Point defects in crystals that contain gadolinium compared by distance to the site's neighbours and change in volume per atom

The table below lists 7 point defects in crystals that contain gadolinium with their distance to the site's neighbours and change in volume per atom, all calculated with MACE-MPA-0 in MACE.

| crystal | crystal structure | defect | mean distance to neighbours (Å) | change in volume (%) |
|---|---|---|---|---|
| GdVO4 | I4_1/amd | 16.7% Ge | 1.785 | −0.1 |
| LaGd3O6 | Pm | N-doped, cell of 30 atoms | 2.856 | 0.3 |
| GdSb | rock salt | 6.25% Mg | 3.252 | 0.3 |
| Gd2BiO2 | I4/mmm | 25% F | 2.392 | −1.2 |
| GdMgNi4 | F-43m | Cu-doped, cell of 24 atoms | 2.499 | 0.5 |
| GdLuO3 | P3m1 | 16.7% Ca | 2.300 | 1.0 |
| GdYPt2Bi2 | R3m | Lu-doped, cell of 24 atoms | 2.863 | −0.6 |

The change in volume per atom does not follow the distance to the site's neighbours in any obvious way here. For N-doped LaGd3O6 the distance to the site's neighbours is 2.856 Å and for Lu-doped GdYPt2Bi2 it is 2.863 Å, which is nearly the same. The changes in volume per atom differ clearly, though, at 0.3 % and −0.6 %. For the change in volume per atom, the range runs from −1.2 % for Gd2BiO2 with 25% F up to 1.0 % for GdLuO3 with 16.7% Ca.